## Point defects in crystals that contain magnesium: calculated defect formation energy and maximum gap near the Fermi level

I ran PBEsol calculations in GPAW for 19 point defects in crystals that contain magnesium, and the table gives the defect formation energy and maximum gap near the Fermi level that came out of them.

| crystal | crystal structure | defect | defect formation energy (eV) | max. gap near the Fermi level (eV) |
|---|---|---|---|---|
| CaMg5Te6 | Cm | Mg vacancy (site 3 of 5), cell of 23 atoms | 3.17 | 1.0 |
| MgZn4SeS4 | R3m | S vacancy (site 4 of 4), cell of 29 atoms | 3.84 | 1.5 |
| MgHgTeSe | R3m | Se vacancy, cell of 27 atoms | 2.36 | 0.7 |
| MgSiO3 | C2/m | O vacancy (next to 3 Si), cell of 29 atoms | 6.26 | 3.0 |
| MgHgS2 | R3m | S vacancy (next to 1 Hg and 3 Mg), cell of 27 atoms | 2.56 | 1.2 |
| CaMgTe2 | P3m1 | Mg interstitial, +1.2% biaxial strain in the (0001) plane, cell of 37 atoms | 1.13 | 1.2 |
| MgO | wurtzite | O vacancy, cell of 35 atoms | 0.82 | 2.1 |
| MgZn4O5 | I-4 | O interstitial, cell of 31 atoms | 1.56 | 1.3 |
| MgS | rock salt | H interstitial, cell of 33 atoms | 2.80 | 1.8 |
| MgHfO3 | R3c | O interstitial, cell of 41 atoms | 1.49 | 4.1 |
| MgTiB2O6 | R-3 | B vacancy, cell of 39 atoms | 10.53 | 2.5 |
| MgCdTe2 | P3m1 | Mg vacancy, cell of 35 atoms | 3.77 | 1.2 |
| MgGeN2 | R-3m | N vacancy, cell of 27 atoms | 3.62 | 1.4 |
| Mg3ZnO4 | Cmmm | Mg-on-Zn antisite, −1% biaxial strain in the (001) plane, cell of 32 atoms | −2.81 | 3.6 |
| MgZn2BeS4 | R3m | S vacancy (next to 3 Be and 1 Mg), cell of 31 atoms | 4.62 | 0.9 |
| MgZnSiO4 | Imma | Zn vacancy, cell of 27 atoms | 5.08 | 3.5 |
| MgPb3S4 | R-3m | S vacancy (next to 6 Pb), cell of 31 atoms | 2.04 | 0.3 |
| MgZnO2 | Ima2 | O vacancy (next to 2 Mg and 2 Zn), cell of 31 atoms | 4.74 | 1.5 |
| MgZn2CdO4 | Pm | Mg interstitial, cell of 33 atoms | −1.25 | 1.1 |

The maximum gap near the Fermi level ranges from 0.3 eV for the S vacancy in MgPb3S4 to 4.1 eV for the O interstitial in MgHfO3. The maximum gap near the Fermi level and the defect formation energy do not appear to be related in any clear way here. The mean maximum gap near the Fermi level is 2.5 eV for the 9 crystals that contain oxygen and 1.1 eV for all other crystals here.

For these neutral defects, the energies refer to atoms exchanged with the pure elements.